The table lists the maximum atomic spin moment and maximum gap near the Fermi level of 11 point defects in crystals that contain oxygen, calculated with r2SCAN+rVV10 in VASP.

```
crystal,crystal structure,defect,max. spin moment of an atom (μB),max. gap near the Fermi level (eV)
CrClO,Pmmn,"O vacancy, cell of 23 atoms",2.952,0.9
HgO,P3_221,"Co-doped, cell of 24 atoms",2.604,0.4
NiIClO8,R3,"N-doped, cell of 33 atoms",1.695,1.2
NiH2O2,P-3m1,"Cu-doped, cell of 45 atoms",1.689,1.7
CdH2O2,P-3m1,"H vacancy, cell of 29 atoms",0.627,1.9
PdN2O6,P2_1/c,"Ge-doped, cell of 36 atoms",0.509,0.7
CrO3,Ama2,"F-doped, cell of 32 atoms",0.503,1.6
SrBi2O4,C2/m,"Cd-doped, cell of 28 atoms",0.492,1.7
Al3GaO6,R3,"Ge-doped, cell of 40 atoms",0.369,3.7
LaLuO3,Pnma,8.33% Cl,0.203,3.9
ZrO2,P4_2/nmc,"Y-doped, cell of 24 atoms",0.071,4.5
```

The maximum gap near the Fermi level ranges from 0.4 eV for Co-doped HgO up to 4.5 eV for Y-doped ZrO2. In general, where the maximum gap near the Fermi level is larger, the maximum atomic spin moment is smaller. N-doped NiIClO8 and Ge-doped PdN2O6 go the other way. N-doped NiIClO8 has the larger maximum gap near the Fermi level, 1.2 eV against 0.7 eV, and still its maximum atomic spin moment is larger, 1.695 μB against 0.509 μB.